The table lists 9 films with (11-20) faces that contain fluorine with their ionisation energy, band gap and electron affinity, calculated with HSE06@PBE in GPAW 26.7.0. A relaxation with r2SCAN preceded these calculations and fixed the structures.

```
crystal,crystal structure,film,ionisation energy (eV),band gap (eV),electron affinity (eV)
AgHF2(11-20),R-3m,3.7 Å,8.0,4.491,3.51
CsSbF6(11-20),R-3,11.3 Å,11.3,7.850,3.46
KAsF6(11-20),R-3,7.4 Å,11.4,8.123,3.32
RbAsF6(11-20),R-3,11.4 Å,11.2,8.079,3.16
CsAsF6(11-20),R-3,11.1 Å,11.0,8.176,2.86
NaBiF4(11-20),R-3m,8.0 Å,7.6,5.817,1.75
LuF3(11-20),P-3m1,7.7 Å,10.8,9.203,1.59
KSrCO3F(11-20),P-6m2,13.1 Å,6.9,5.334,1.52
CaClF(11-20),P6_3/mmc,7.9 Å,8.2,6.901,1.31
```

The highest ionisation energy belongs to KAsF6(11-20), at 11.4 eV. The lowest belongs to KSrCO3F(11-20), at 6.9 eV. The ionisation energy and the band gap tend to rise together: a higher ionisation energy usually means a larger band gap. For CsSbF6(11-20) and LuF3(11-20), the ionisation energy is 11.3 eV and 10.8 eV, and the band gap is 7.850 eV and 9.203 eV. Here the crystal with the higher ionisation energy has the smaller band gap, against the tendency. The 3 crystals that contain arsenic have a mean ionisation energy of 11.2 eV, the others one of 8.8 eV.